### Computed maximum shift of a host atom and maximum gap near the Fermi level for hydrogen interstitials

Calculations with PBEsol in Quantum ESPRESSO give the maximum shift of a host atom and maximum gap near the Fermi level of 16 hydrogen interstitials, collected in the table.

<table>
<tr><th>crystal</th><th>crystal structure</th><th>defect</th><th>max. shift of a host atom (Å)</th><th>max. gap near the Fermi level (eV)</th></tr>
<tr><td>CsF</td><td>rock salt</td><td>H interstitial, cell of 33 atoms</td><td>0.97</td><td>5.2</td></tr>
<tr><td>HfO2</td><td>Pca2_1</td><td>H interstitial, cell of 25 atoms</td><td>0.13</td><td>4.3</td></tr>
<tr><td>Si3N4</td><td>P31c</td><td>H interstitial, cell of 29 atoms</td><td>0.25</td><td>4.3</td></tr>
<tr><td>ZrHfO4</td><td>Pc</td><td>H interstitial, cell of 25 atoms</td><td>0.25</td><td>3.8</td></tr>
<tr><td>Zr3HfO8</td><td>I-42m</td><td>H interstitial, cell of 25 atoms</td><td>0.52</td><td>3.8</td></tr>
<tr><td>MgGa2O4</td><td>Imma</td><td>H interstitial, cell of 29 atoms</td><td>0.25</td><td>2.5</td></tr>
<tr><td>La2SO2</td><td>P-3m1</td><td>H interstitial, cell of 31 atoms</td><td>0.04</td><td>2.3</td></tr>
<tr><td>TiSi3O8</td><td>C2/m</td><td>H interstitial, cell of 37 atoms</td><td>0.16</td><td>2.1</td></tr>
<tr><td>BaSrTi2O6</td><td>I4mm</td><td>H interstitial, cell of 31 atoms</td><td>0.29</td><td>2.0</td></tr>
<tr><td>WMoPb2O8</td><td>I-4</td><td>H interstitial, cell of 25 atoms</td><td>0.52</td><td>2.0</td></tr>
<tr><td>MgZnO2</td><td>P-4m2</td><td>H interstitial, cell of 33 atoms</td><td>0.29</td><td>1.8</td></tr>
<tr><td>NbAlPb2O6</td><td>Pmm2</td><td>H interstitial, cell of 31 atoms</td><td>0.20</td><td>1.3</td></tr>
<tr><td>AlGaIn2S6</td><td>R3</td><td>H interstitial, cell of 31 atoms</td><td>0.34</td><td>0.9</td></tr>
<tr><td>Mg3TeC</td><td>Pm-3m</td><td>H interstitial, cell of 36 atoms</td><td>0.22</td><td>0.7</td></tr>
<tr><td>ZnO</td><td>P4_2/mnm</td><td>H interstitial, cell of 33 atoms</td><td>1.00</td><td>0.6</td></tr>
<tr><td>RuSi</td><td>P2_13</td><td>H interstitial, cell of 33 atoms</td><td>0.10</td><td>0.3</td></tr>
</table>

No consistent trend connects the maximum shift of a host atom with the maximum gap near the Fermi level here. With 1.00 Å, the H interstitial in ZnO shows the largest maximum shift of a host atom. The H interstitial in La2SO2 shows the smallest, with 0.04 Å.